The table lists the Fermi velocity and density of states near the Fermi level of 11 elemental crystals, as calculated with MS2 in GPAW 26.7.0. The crystal structures were relaxed with PBEsol before these calculations.

```
crystal  structure  mean Fermi velocity (×10⁵ m/s)  DOS within 0.2 eV of the Fermi level (states/eV per atom)
Fe             hcp                             3.8                                                      1.140
Mo             bcc                             8.1                                                      0.588
Ta             bcc                             6.1                                                      1.299
V              bcc                             4.0                                                      1.709
Ru             fcc                             7.0                                                      1.030
Sn           Pm-3m                            13.4                                                      0.548
Cu        P6_3/mmc                            10.2                                                      0.311
Al             hcp                            15.2                                                      0.405
Ga            Cmce                             7.8                                                      0.205
Nb             bcc                             5.7                                                      1.487
Ni             fcc                             3.8                                                      1.088
```

A tendency is seen for the Fermi velocity to be lower in crystals whose density of states near the Fermi level is higher. Sn does not follow this tendency. Compared with Ga, it has the higher density of states near the Fermi level (0.548 states/eV per atom against 0.205 states/eV per atom), but the higher Fermi velocity (13.4 ×10⁵ m/s against 7.8 ×10⁵ m/s).